Computed volume per atom, formation energy and density of states near the Fermi level: crystals of space group P6_3/mmc that contain ruthenium

For this exercise we took 10 crystals of space group P6_3/mmc that contain ruthenium and calculated their volume per atom, formation energy and density of states near the Fermi level with PBE, using GPAW. The results are in the table.

```
crystal  volume per atom (Å³)  formation energy (eV/atom)  DOS within 0.2 eV of the Fermi level (states/eV per atom)
RuSi                    17.16                      -0.010                                                       0.31
TiRuSn                  16.89                      -0.345                                                       0.68
Ga3Ru2                  16.01                      -0.056                                                       0.53
Al3Ru2                  15.82                      -0.185                                                       0.49
Ru2P3                   15.41                      -0.095                                                       0.68
TaRu3                   14.79                      -0.172                                                       1.28
GaRu3                   14.01                       0.060                                                       1.37
Nb2RuC                  13.88                      -0.392                                                       0.65
Ru2B3                    9.45                      -0.317                                                       0.20
Ru2C3                    9.32                       0.523                                                       0.60
```

Sorting the crystals by volume per atom did not put the density of states near the Fermi level in any clear order. The volume per atom alone did not fix the density of states near the Fermi level. For example, GaRu3 (14.01 Å³) and Nb2RuC (13.88 Å³) were very close in volume per atom, but their density of states near the Fermi level values, 1.37 states/eV per atom and 0.65 states/eV per atom, were clearly apart.